Below are the basal-plane Drude plasma energy and elastic constant C12 of 8 crystals that contain nickel. None of these numbers are measured. They come from PBEsol calculations done in GPAW.

| crystal | structure | basal-plane Drude plasma energy (eV) | C12 (GPa) |
|---|---|---|---|
| AlNiRh | P3m1 | 6.0 | 123 |
| Al2NiRu | P4/mmm | 5.2 | 142 |
| Al2NiCu | P4/mmm | 6.9 | 132 |
| AlNiCu | P3m1 | 5.3 | 109 |
| Al2NiRh | P4/mmm | 5.3 | 148 |
| AlNiCu | I4mm | 6.8 | 181 |
| AlNiRu | P3m1 | 3.3 | 151 |
| CoNiSn2 | P4/mmm | 4.9 | 123 |

In this table there is no clear relation between the basal-plane Drude plasma energy and the elastic constant C12. Al2NiRu and AlNiCu (P3m1) have nearly the same basal-plane Drude plasma energy (5.2 eV and 5.3 eV), but their elastic constants C12 differ clearly, at 142 GPa and 109 GPa.